# Single layers: calculated band gap and mean nearest-neighbour distance

Here you find 9 single layers with their band gap and mean nearest-neighbour distance, each calculated with LAK in VASP 6.6.1.

```
crystal        band gap (eV)  mean nearest-neighbour distance (Å)
LiBr                     6.2                               2.5101
PbO                      2.9                               2.3530
AlGa2In3Se3S3            2.3                               2.5071
HfS2                     2.1                               2.5564
W3MoSe8                  1.6                               2.5458
HfSeS                    1.5                               2.6023
HfSe2                    1.3                               2.6926
Sc2Pb2S5                 1.3                               2.7436
MoTe2                    1.1                               2.7546
```

The mean nearest-neighbour distance ranges from 2.3530 Å for PbO up to 2.7546 Å for MoTe2. You can see a tendency for the band gap to be smaller where the mean nearest-neighbour distance is larger. The tendency breaks for LiBr and PbO. With 2.5101 Å against 2.3530 Å, the mean nearest-neighbour distance of LiBr is larger, yet its band gap (6.2 eV) is larger than that of PbO (2.9 eV). LiBr (2.5101 Å) and AlGa2In3Se3S3 (2.5071 Å) hardly differ in mean nearest-neighbour distance. Their band gap values, 6.2 eV and 2.3 eV, differ clearly.